# Maximum gap near the Fermi level, maximum shift of a host atom, outward shift of the neighbours and defect formation energy of point defects in crystals that contain nitrogen

Here are 14 point defects in crystals that contain nitrogen, and for each one we've got the maximum gap near the Fermi level, maximum shift of a host atom, outward shift of the neighbours and defect formation energy, computed with PBE using the unnamed code.

\begin{tabular}{lrrrrrr}
\hline
crystal & crystal structure & defect & max. gap near the Fermi level (eV) & max. shift of a host atom (Å) & mean outward shift of neighbours (Å) & defect formation energy (eV) \\
\hline
YScInN3 & P3m1 & Sc-on-In antisite, cell of 24 atoms & 1.0 & 0.1 & 0.0 & -4.193 \\
AlN & – & Al vacancy, sheet, cell of 31 atoms & 1.8 & 0.1 & 0.1 & 9.898 \\
ZrSi2Ge2SnN8 & Pm & Si-on-Ge antisite (site 2 of 2), cell of 28 atoms & 1.9 & 0.1 & -0.1 & -2.223 \\
Y2Sc2InN5 & C2/m & N vacancy (next to 2 In, 1 Sc and 3 Y), cell of 29 atoms & 0.4 & 0.1 & 0.1 & 2.168 \\
ScInN2 & P4/mmm & N vacancy (next to 4 In and 2 Sc), cell of 31 atoms & 0.3 & 0.2 & 0.0 & 1.482 \\
Si3Ge2SnN8 & Pm & Si-on-Ge antisite (site 1 of 2), cell of 42 atoms & 2.4 & 0.2 & -0.1 & -2.504 \\
Si5GeN8 & I-4 & Si vacancy (site 1 of 2), cell of 27 atoms & 2.8 & 0.2 & 0.1 & 10.121 \\
ScAl3Ga2N6 & C2/m & N vacancy (site 2 of 2), cell of 35 atoms & 1.7 & 0.2 & 0.0 & 3.662 \\
AlGaInN3 & Cm & N vacancy (next to 1 Ga and 3 In), cell of 35 atoms & 1.4 & 0.2 & -0.1 & 1.391 \\
AlIn2N3 & Cmc2\_1 & N vacancy (next to 2 Al and 2 In), cell of 23 atoms & 1.0 & 0.2 & 0.0 & 2.762 \\
Ge5SnN8 & Pm & Sn-on-Ge antisite (site 2 of 5), cell of 28 atoms & 1.3 & 0.2 & 0.1 & 1.405 \\
AlGaIn2N4 & Pm & N vacancy (site 3 of 4), cell of 31 atoms & 1.7 & 0.3 & 0.0 & 2.299 \\
GaInN2 & Cm & N vacancy (site 6 of 6), cell of 35 atoms & 1.2 & 0.3 & 0.0 & 1.732 \\
Si3N4 & I-43d & Si-on-N antisite, cell of 28 atoms & 1.8 & 0.3 & 0.3 & 5.750 \\
\hline
\end{tabular}

- Roughly speaking, crystals with a larger outward shift of the neighbours tend to have a higher defect formation energy too.
- It doesn't hold for the Sn-on-Ge antisite in Ge5SnN8 compared with the N vacancy in ScAl3Ga2N6. Its outward shift of the neighbours is larger (0.1 Å against 0.0 Å), yet its defect formation energy, at 1.405 eV, is lower than that of the N vacancy in ScAl3Ga2N6, at 3.662 eV.
- Compare the Sc-on-In antisite in YScInN3 with the N vacancy in AlGaInN3 as well: the Sc-on-In antisite in YScInN3 has a larger outward shift of the neighbours, 0.0 Å against -0.1 Å, and still its defect formation energy of -4.193 eV is lower than the 1.391 eV we get for the N vacancy in AlGaInN3.
- Averaged over the 3 crystals that contain tin, defect formation energy comes to -1.107 eV. For all the others it's 3.370 eV.
- Of all the crystals listed, the Si vacancy in Si5GeN8 comes out with the highest defect formation energy, 10.121 eV, while the Sc-on-In antisite in YScInN3 has the lowest, -4.193 eV.

We treat the defects as neutral, with energies for atoms exchanged with the pure elements.